### Numerical experiment: lattice parameter c and volume per atom of crystals of the NiAs type that contain sulfur

In this experiment 14 crystals of the NiAs type that contain sulfur were calculated with PET-OMat-S in UPET, and their lattice parameter c and volume per atom are set out below.

```
crystal	c (Å)	volume per atom (Å³)
NaS	8.25	20.5
BaS	7.84	33.9
PbS	7.32	27.4
ZrS	7.24	17.7
YS	6.88	21.7
TiS	6.55	14.8
ScS	6.38	18.2
MgS	6.19	18.0
VS	6.10	13.3
ZnS	5.91	16.9
PdS	5.86	16.4
PtS	5.53	16.9
CuS	5.32	14.7
NiS	5.18	13.3
```

Replacing one element by the next member down its group raises the volume per atom each time (NiS 13.3 Å³, PdS 16.4 Å³, PtS 16.9 Å³). The volume per atom and the lattice parameter c broadly go together: crystals whose volume per atom is larger mostly have a larger lattice parameter c. PtS and VS do not fit the pattern. With 16.9 Å³, PtS has a larger volume per atom than VS with 13.3 Å³, yet the lattice parameter c of PtS (5.53 Å) is smaller than that of VS (6.10 Å).